Listed: density of states near the Fermi level and work function of 10 films with (110) faces, computed with PBEsol in GPAW 26.7.0. The crystal structures had been relaxed with a different method, PBE, before these calculations.

```json
[
  {"crystal": "Mg3Cd2Pb(110)", "crystal structure": "–", "film": "8 Å, Pb at the surface", "DOS within 0.2 eV of the Fermi level (states/eV per atom)": 0.33, "work function (eV)": 3.9},
  {"crystal": "PdPtSi2(110)", "crystal structure": "Pmc2_1", "film": "9.2 Å", "DOS within 0.2 eV of the Fermi level (states/eV per atom)": 0.35, "work function (eV)": 4.9},
  {"crystal": "LiMg2Ag(110)", "crystal structure": "Heusler", "film": "11.8 Å", "DOS within 0.2 eV of the Fermi level (states/eV per atom)": 0.47, "work function (eV)": 3.9},
  {"crystal": "Li5Ga6In4Ru5(110)", "crystal structure": "–", "film": "11 Å, In at the surface", "DOS within 0.2 eV of the Fermi level (states/eV per atom)": 0.52, "work function (eV)": 4.3},
  {"crystal": "TiSiGe(110)", "crystal structure": "F222", "film": "4.3 Å", "DOS within 0.2 eV of the Fermi level (states/eV per atom)": 0.53, "work function (eV)": 3.9},
  {"crystal": "Li2GaPTe(110)", "crystal structure": "P4/mmm", "film": "5.1 Å", "DOS within 0.2 eV of the Fermi level (states/eV per atom)": 0.53, "work function (eV)": 5.0},
  {"crystal": "Mg3ScCd2(110)", "crystal structure": "–", "film": "8 Å, Sc at the surface", "DOS within 0.2 eV of the Fermi level (states/eV per atom)": 0.75, "work function (eV)": 3.5},
  {"crystal": "ScAg(110)", "crystal structure": "CsCl type", "film": "9.7 Å", "DOS within 0.2 eV of the Fermi level (states/eV per atom)": 1.09, "work function (eV)": 3.7},
  {"crystal": "Ni5Ru3W2(110)", "crystal structure": "–", "film": "9 Å, W at the surface", "DOS within 0.2 eV of the Fermi level (states/eV per atom)": 1.32, "work function (eV)": 4.8},
  {"crystal": "NiRu(110)", "crystal structure": "–", "film": "9 Å, Ru at the surface", "DOS within 0.2 eV of the Fermi level (states/eV per atom)": 1.62, "work function (eV)": 5.0}
]
```

The density of states near the Fermi level and the work function vary independently of each other in this set, as far as can be seen. The mean density of states near the Fermi level is 1.15 states/eV per atom for the 3 crystals that contain ruthenium and 0.58 states/eV per atom for all others.